Calculated lattice parameter a, band gap on the k-point mesh and lattice parameter b for crystals of space group Imma that contain fluorine

This table holds calculated lattice parameter a, band gap on the k-point mesh and lattice parameter b for 8 crystals of space group Imma that contain fluorine. The method was PBE+U, run in VASP. Gaps under 0.1 eV are given as zero. Bear in mind that the mean atomic mass is not a computed value. The formula fixes it.

| crystal | a (Å) | gap on the k-point mesh (eV) | mean atomic mass (u) | b (Å) |
|---|---|---|---|---|
| RbGaNiF6 | 7.253 | 4.5 | 36 | 7.39 |
| MgCrAg2F7 | 7.393 | 1.9 | 39 | 10.44 |
| CsAlFeF6 | 7.252 | 4.1 | 37 | 7.39 |
| RbZnCrF6 | 7.320 | 3.2 | 35 | 7.45 |
| Li2VCdF7 | 7.354 | 2.1 | 28 | 11.02 |
| Li2MnAlF7 | 7.390 | 4.3 | 21 | 10.40 |
| Na2Ni2F7 | 7.236 | 1.5 | 27 | 10.28 |
| CsMnCoF6 | 7.320 | 0.9 | 40 | 7.77 |

On the whole, a crystal with a larger lattice parameter b also has a larger lattice parameter a. This is a tendency, not a law. Na2Ni2F7 is an exception. Its lattice parameter b is larger than that of RbGaNiF6 (10.28 Å against 7.39 Å). Yet its lattice parameter a is smaller: 7.236 Å against 7.253 Å.